Here we compare Fermi velocity and density of states near the Fermi level for 7 crystals of four elements. The values come from calculations with LDA, run in Elk. Each crystal structure was first relaxed with PBEsol, then used in these calculations. Mean atomic mass needs no calculation. The formula alone gives it.

| crystal | structure | mean Fermi velocity (×10⁵ m/s) | DOS within 0.2 eV of the Fermi level (states/eV per atom) | mean atomic mass (u) |
|---|---|---|---|---|
| HgPbTeSe | R3m | 6.0 | 0.301 | 153.59 |
| HfTaCN | P3m1 | 3.2 | 0.670 | 96.36 |
| CoCuBC | Amm2 | 2.7 | 0.533 | 36.33 |
| HfWCN | P3m1 | 3.7 | 0.358 | 97.09 |
| HfMoCN | P3m1 | 3.6 | 0.353 | 75.11 |
| HfCrCN | P3m1 | 3.1 | 0.409 | 64.13 |
| AlBSbP | P3m1 | 8.7 | 0.350 | 47.63 |

- There is a tendency here. Crystals with a higher Fermi velocity mostly show a lower density of states near the Fermi level.
- Take HfTaCN and CoCuBC. HfTaCN has the higher Fermi velocity, 3.2 ×10⁵ m/s against 2.7 ×10⁵ m/s. But its density of states near the Fermi level is higher, 0.670 states/eV per atom against 0.533 states/eV per atom.
- Split the table in two. The 4 crystals that contain nitrogen average 3.4 ×10⁵ m/s in Fermi velocity, the others 5.8 ×10⁵ m/s.